### C-axis Drude plasma energy, c-axis product of resistivity and mean free path, lattice parameter a and density across crystals of space group P6_3/mmc that contain gallium

Listed are 6 crystals of space group P6_3/mmc that contain gallium with their c-axis Drude plasma energy, c-axis product of resistivity and mean free path, lattice parameter a and density, as calculated with PBEsol in the unnamed plane-wave code.

```
crystal  c-axis Drude plasma energy (eV)  c-axis product of resistivity and mean free path (×10⁻¹⁶ Ω m²)   a (Å)  density (g/cm³)
LiGaSb                             7.439                                                            10.8  4.8880             5.42
LaGaAu                             5.607                                                             7.8  4.5915             9.86
LiGaAs                             7.453                                                            10.3  4.5807             4.98
Ti2Ga                              4.857                                                             6.0  4.4750             5.88
YGaAu                              6.646                                                             7.6  4.4725             9.76
Ga2Re                              3.292                                                            20.2  3.4660            11.41
```

Ga2Re has the largest c-axis product of resistivity and mean free path in the table, 20.2 ×10⁻¹⁶ Ω m². The smallest c-axis product of resistivity and mean free path, 6.0 ×10⁻¹⁶ Ω m², belongs to Ti2Ga. The density varies without clear regard to the c-axis product of resistivity and mean free path.